**Results for crystals of the CdI2 type: formation energies**

The table lists formation energies for 10 crystals of the CdI2 type, calculated with PBE in GPAW 26.7.0. The column for mean atomic mass is derived from the composition alone.

| crystal | formation energy (eV/atom) | mean atomic mass (u) |
|---|---|---|
| TaW2 | -0.079 | 182.9 |
| PtTe2 | -0.396 | 150.1 |
| Pd2Pt | -0.016 | 136.0 |
| PtRu2 | 0.024 | 132.4 |
| Cu2Au | 0.049 | 108.0 |
| Cu2Pt | -0.101 | 107.4 |
| BaSi2 | -0.351 | 64.5 |
| Al2In | 0.152 | 56.3 |
| SrSi2 | -0.359 | 47.9 |
| CaSi2 | -0.362 | 32.1 |

Of all entries, Al2In has the highest formation energy, 0.152 eV/atom, and PtTe2 the lowest, -0.396 eV/atom. Mean atomic mass and formation energy do not follow each other in any evident way here. The 3 crystals that contain silicon have a mean formation energy of -0.357 eV/atom. The others have a mean of -0.052 eV/atom.